## Computed Debye temperature and elastic constant C11 of crystals of space group R3

The values in the table were obtained from PET-MAD-S 1.6 calculations in UPET 0.3.1 and cover the Debye temperature and elastic constant C11 of 11 crystals of space group R3.

```
crystal      elastic Debye temperature (K)  C11 (GPa)
TaWMoN3                              495.5     477.58
Cd2SiGeO6                            478.4     353.02
Mg2VBO6                              712.7     299.45
Ru4Si3Ge                             396.1     265.59
Na2VBiO6                             377.1     183.96
LuAl2GaS6                            351.9     147.31
LuAlGa2S6                            324.1     139.72
Ga7As6P                              331.9     126.77
Al2GaInSe6                           278.0     125.83
Cu3Au2PdSn6                          200.0     111.87
Mg3Zn3Se2S4                          311.9      96.35
```

Of the crystals in the table, TaWMoN3 had the highest elastic constant C11, at 477.58 GPa, and Mg3Zn3Se2S4 the lowest elastic constant C11, at 96.35 GPa. Across the table, the Debye temperature was generally higher for crystals whose elastic constant C11 was higher. Against this tendency, TaWMoN3 had a higher elastic constant C11 than Mg2VBO6 (477.58 GPa against 299.45 GPa) but a Debye temperature that was lower (495.5 K against 712.7 K). Splitting the table gave a mean elastic constant C11 of 134.91 GPa for the 4 crystals that contain gallium and of 255.40 GPa for the rest.